Here we compare 13 crystals that contain aluminium by their formation energy and effective electron mass. All values come from calculations with PBEsol in VASP.

| crystal | formation energy (eV/atom) | electron mass (mₑ) |
|---|---|---|
| Sc2Al3InN6 (Amm2) | -1.2048 | 0.44 |
| Al3CuP2Te2 (P-4m2) | -0.4009 | 0.39 |
| Al4SbAsP2 (P-42m) | -0.3721 | 0.20 |
| AlAs (wurtzite) | -0.4306 | 0.30 |
| Al2InSb3 (Cm) | -0.0867 | 0.14 |
| Al5In2Sb6As (Cm) | -0.1244 | 0.07 |
| Al3BAs4 (Amm2) | -0.1747 | 0.13 |
| LuAlO3 (R3c) | -3.4693 | 0.38 |
| LaAl2Ga5O12 (R3) | -2.3754 | 0.29 |
| Al7InSb3As2P3 (Pm) | -0.2750 | 0.29 |
| AlGa4In3P8 (Pm) | -0.3275 | 0.12 |
| Al3In3As5P (Cm) | -0.3079 | 0.06 |
| Zn2AlGa3O8 (R-3m) | -2.0948 | 0.26 |

Of all entries, Al2InSb3 has the highest formation energy, at -0.0867 eV/atom, and LuAlO3 the lowest formation energy, at -3.4693 eV/atom. When we move to crystals whose formation energy is higher, the effective electron mass mostly becomes smaller. Compare Al2InSb3 with Al3In3As5P: the formation energy is -0.0867 eV/atom for Al2InSb3 and -0.3079 eV/atom for Al3In3As5P, while the effective electron mass is 0.14 mₑ and 0.06 mₑ. So the crystal with the higher formation energy here has the larger effective electron mass. Al3CuP2Te2 and LaAl2Ga5O12 also break the tendency: Al3CuP2Te2 has the higher formation energy, -0.4009 eV/atom against -2.3754 eV/atom, but its effective electron mass of 0.39 mₑ is larger than the 0.29 mₑ of LaAl2Ga5O12. Calculations of this kind do not show whether all of these crystals can be made, and some of them exist only on paper.